Table of outward shift of the neighbours, gap between filled and empty levels and maximum shift of a host atom for point defects in crystals that contain cadmium

Using SIESTA 5.4.2 and PBEsol, we obtained the outward shift of the neighbours, gap between filled and empty levels and maximum shift of a host atom of 10 point defects in crystals that contain cadmium, listed in the table that follows.

```
crystal,crystal structure,defect,mean outward shift of neighbours (Å),gap between filled and empty levels (eV),max. shift of a host atom (Å)
Zn3CdO4,P3m1,"O vacancy (site 4 of 4), cell of 31 atoms",-0.15,0.316,0.32
CdSe,zinc blende,"Se vacancy, cell of 31 atoms",-0.45,1.455,0.75
ZnCdHgS3,P3m1,"Hg-on-Zn antisite, +2% biaxial strain in the (0001) plane, cell of 24 atoms",0.13,0.480,0.15
GaCd2AgSe4,Pmn2_1,"Ag vacancy, cell of 31 atoms",-0.25,0.000,0.37
Cd5HgS6,P3m1,"Hg-on-Cd antisite (site 4 of 5), cell of 36 atoms",0.01,0.813,0.02
Ca2MgCdI2N2,Cmm2,"Mg-on-Cd antisite, cell of 32 atoms",-0.17,0.527,0.17
ZnCdO2,R3m,"O vacancy (next to 1 Cd and 3 Zn), cell of 27 atoms",-0.02,0.984,0.46
Zn2Cd2SeS3,P3m1,"Zn vacancy (next to 3 S and 1 Se), cell of 31 atoms",-0.11,0.000,0.38
Cd2HgSeS2,P3m1,"Hg-on-Cd antisite (next to 3 S and 1 Se), cell of 24 atoms",0.02,0.188,0.04
Cd6Te2Se3S,P3m1,"Se-on-Cd antisite (site 1 of 6), cell of 36 atoms",0.03,0.149,0.16
```

Broadly, where the maximum shift of a host atom is larger, the outward shift of the neighbours is smaller. The O vacancy in ZnCdO2 and the Mg-on-Cd antisite in Ca2MgCdI2N2 run against this pattern. The O vacancy in ZnCdO2 has the larger maximum shift of a host atom (0.46 Å vs. 0.17 Å), and still its outward shift of the neighbours, -0.02 Å, is larger than the -0.17 Å found for the Mg-on-Cd antisite in Ca2MgCdI2N2. The Se vacancy in CdSe has the largest maximum shift of a host atom in the table, at 0.75 Å, and the Hg-on-Cd antisite in Cd5HgS6 has the smallest maximum shift of a host atom, at 0.02 Å.